## Crystals that contain aluminium, with calculated band gaps

Using GPAW 26.7.0 and PBE0@PBE, the band gaps were calculated for 15 crystals that contain aluminium. The results are tabulated below. The geometries were taken from an earlier relaxation performed with PBE. The mean atomic mass requires no calculation beyond the chemical formula of each crystal.

| crystal | mean atomic mass (u) | band gap (eV) |
|---|---|---|
| AlBN2 (P-6m2) | 16.45 | 4.83 |
| AlGaF6 (R-3) | 26.34 | 8.88 |
| Zn2Al3GaO8 (Cm) | 29.24 | 4.82 |
| Al3GaP4 (P-43m) | 34.32 | 2.96 |
| Al2GaInN4 (Cm) | 36.82 | 3.58 |
| GaAlP2 (P-4m2) | 39.66 | 2.94 |
| LaAlO3 (P3m1) | 42.78 | 4.21 |
| LaAlO3 (R-3c) | 42.78 | 6.69 |
| Al2Ga2AsP2N (Cm) | 43.04 | 2.33 |
| AlGa2P3 (I-4m2) | 43.23 | 2.93 |
| Al6SbAs2P3 (C2) | 43.87 | 2.29 |
| LaLuAl2O6 (I-42m) | 46.38 | 6.35 |
| AlGa2AsPN (C222_1) | 47.72 | 2.07 |
| AlGaIn2S6 (R3) | 51.87 | 2.24 |
| AlGa2As2P (I-4m2) | 57.87 | 2.46 |

In general, the mean atomic mass falls as the band gap rises, though not in every case. A case that does not fit is the comparison of LaLuAl2O6 (band gap 6.35 eV, mean atomic mass 46.38 u) with GaAlP2 (band gap 2.94 eV, mean atomic mass 39.66 u), where the larger band gap is accompanied by a higher mean atomic mass.